## Computed values for crystals of space group P6_3/mmc: net spin moments per atom

For 7 crystals of space group P6_3/mmc, the net spin moments per atom were calculated with PBEsol, using GPAW, and are collected in the table below. Before these calculations, the structures had been relaxed with PBE. The mean atomic mass is simply worked out from the formula, not obtained from the calculations.

\begin{tabular}{lrr}
\hline
crystal & net moment per atom (μB) & mean atomic mass (u) \\
\hline
GaRu3 & 0.000 & 93.2 \\
Ti2GaFe3 & 0.545 & 55.5 \\
RbVCl3 & 0.600 & 48.6 \\
Sc2GaFe3 & 0.630 & 54.5 \\
Ta2GaFe3 & 0.746 & 99.9 \\
MnInO3 & 0.781 & 43.6 \\
HfFe2 & 0.973 & 96.7 \\
\hline
\end{tabular}

No crystal in the table has a net spin moment per atom above that of HfFe2, which is 0.973 μB, and none has one below that of GaRu3, which is 0.000 μB. Sorting the crystals by net spin moment per atom leaves the mean atomic mass without any clear order, so the two appear unrelated in this set.